## Effective hole mass and effective electron mass of crystals that contain indium

We calculated the effective hole mass and effective electron mass of 10 crystals that contain indium with LDA in Quantum ESPRESSO 7.5. The results are collected in the table below. All structures had first been relaxed with PBEsol. The properties were then calculated with another method. Only the mean atomic mass does not come from the calculations. It is computed from the formula. Some of these crystals exist only on paper. Calculations like these do not show which of them can be made.

| crystal | hole mass (mₑ) | mean atomic mass (u) | electron mass (mₑ) |
|---|---|---|---|
| ZnInPS (R3m) | 0.18 | 60.81 | 0.1 |
| Ga4In3P7 (R3m) | 0.19 | 60.01 | 0.1 |
| In2IBr (Amm2) | 0.23 | 109.11 | 0.2 |
| AlGa2In3N6 (P31m) | 0.26 | 49.58 | 0.1 |
| Zn2AlInP2S2 (R3m) | 0.28 | 49.83 | 0.1 |
| YScIn2N4 (R-3m) | 0.42 | 52.44 | 0.4 |
| ScGaInN3 (Imm2) | 0.81 | 45.25 | 0.2 |
| AlInGeSnO6 (R3) | 1.53 | 42.91 | 1.0 |
| GaInO3 (P6_3/mmc) | 1.57 | 46.51 | 0.2 |
| AlGaIn2O6 (R3) | 1.92 | 42.23 | 0.2 |

In general, the effective hole mass is smaller where the mean atomic mass is higher, although there are exceptions. YScIn2N4 and AlGa2In3N6 do not follow this tendency. YScIn2N4 has the higher mean atomic mass (52.44 u against 49.58 u), but its effective hole mass is larger (0.42 mₑ against 0.26 mₑ). The effective hole mass is largest for AlGaIn2O6, at 1.92 mₑ, and smallest for ZnInPS, at 0.18 mₑ.